This table gives calculated values, not measured ones: the change in volume per atom and gap between filled and empty levels of 7 point defects in crystals that contain oxygen, obtained with GAM in VASP.

```
crystal    crystal structure                      defect  change in volume (%)  gap between filled and empty levels (eV)
TiSi2GeO8                 Pm  Ga-doped, cell of 48 atoms                  0.70                                     0.000
MgO                rock salt  As-doped, cell of 54 atoms                  2.48                                     0.000
Ba3Nb2O8                R-3m  Hf-doped, cell of 26 atoms                  1.33                                     0.000
SrTiO3                I4/mcm  Mg-doped, cell of 40 atoms                  1.31                                     0.000
LaTaO4                Cmc2_1  Nb-doped, cell of 24 atoms                  0.07                                     3.236
LiNbO3                   R3c  Pt-doped, cell of 40 atoms                 -1.28                                     0.000
LaVO4                 P2_1/c  Nb-doped, cell of 24 atoms                  1.73                                     3.049
```

Sorting by change in volume per atom leaves the gap between filled and empty levels without a recognizable pattern. Of all entries, As-doped MgO reaches the largest change in volume per atom (2.48 %), while Pt-doped LiNbO3 shows the smallest (-1.28 %).